For 12 point defects in crystals that contain nitrogen, the table gives the defect formation energy and maximum shift of a host atom obtained from r2SCAN+D4 calculations in the unnamed code.

\begin{tabular}{lrrrr}
\hline
crystal & crystal structure & defect & defect formation energy (eV) & max. shift of a host atom (Å) \\
\hline
InN & rock salt & N vacancy, cell of 31 atoms & 2.25 & 0.02 \\
AlGa3P2N2 & P3m1 & P vacancy (next to 3 Al and 1 Ga), +2.4\% biaxial strain in the (0001) plane, cell of 31 atoms & 3.15 & 0.15 \\
AlGa3In2N6 & P3m1 & In vacancy (site 1 of 2), cell of 35 atoms & 5.99 & 0.17 \\
Ga5InN6 & P3m1 & N vacancy (site 2 of 6), cell of 47 atoms & 1.69 & 0.21 \\
In4PN3 & P-43m & P vacancy, cell of 31 atoms & 1.34 & 0.23 \\
AlGa6P4N3 & R3m & N-on-P antisite (site 2 of 4), cell of 56 atoms & -0.14 & 0.36 \\
NaLiAsPN4 & I-4 & P-on-Li antisite, cell of 32 atoms & 5.75 & 0.39 \\
Ba6NO3F2 & C2/m & Ba vacancy (site 2 of 2), cell of 35 atoms & 0.83 & 0.40 \\
Al4PN3 & P-43m & H interstitial, cell of 65 atoms & 0.09 & 0.85 \\
Ga4P3N & P-4m2 & P interstitial, cell of 33 atoms & 1.39 & 0.94 \\
GaInN2 & R3m & In interstitial, cell of 29 atoms & 6.42 & 2.10 \\
In5BN6 & Cm & In interstitial, cell of 37 atoms & 4.00 & 2.16 \\
\hline
\end{tabular}

Among these crystals, the In interstitial in In5BN6 has the largest maximum shift of a host atom, at 2.16 Å, while the N vacancy in InN has the smallest, at 0.02 Å. In this table, the maximum shift of a host atom and the defect formation energy show no clear relation. All defects are taken as neutral, with energies referred to atoms exchanged with the pure elements.